## Table of formation energy, mean nearest-neighbour distance and density: crystals that contain gallium

For 13 crystals that contain gallium, the formation energy, mean nearest-neighbour distance and density were calculated with HSE06 using VASP 6.6.1, and the table gives the results.

```
crystal,formation energy (eV/atom),mean nearest-neighbour distance (Å),density (g/cm³)
Al4GaSb2AsP2 (C2),-0.4412,2.465,3.8
AlGaTeSeS (Cc),-0.7887,2.377,4.0
AlGaIn3P5 (C222_1),-0.4221,2.463,4.2
GaSiO3 (P-31m),-2.4056,1.801,4.2
Zn2GaAgS4 (Aem2),-0.7541,2.324,4.3
Ga3As2P (I-4m2),-0.4777,2.418,4.9
MgGa2O4 (spinel),-2.2690,1.978,5.2
GaInAs2 (P3m1),-0.3810,2.512,5.4
Ga2SbAs (P3m1),-0.3094,2.515,5.4
Ga4InSb4P (I-4),-0.2593,2.545,5.4
GaHgSbS (R3m),-0.2976,2.478,6.4
Ga3InAs4 (Pm-3m),-0.0265,2.716,6.5
Ga2Ru (Fddd),-0.5579,2.556,9.5
```

Where the mean nearest-neighbour distance is larger, the formation energy is usually higher too. Ga2Ru and GaHgSbS run against this tendency: Ga2Ru has the larger mean nearest-neighbour distance (2.556 Å against 2.478 Å), yet its formation energy is lower, -0.5579 eV/atom against -0.2976 eV/atom.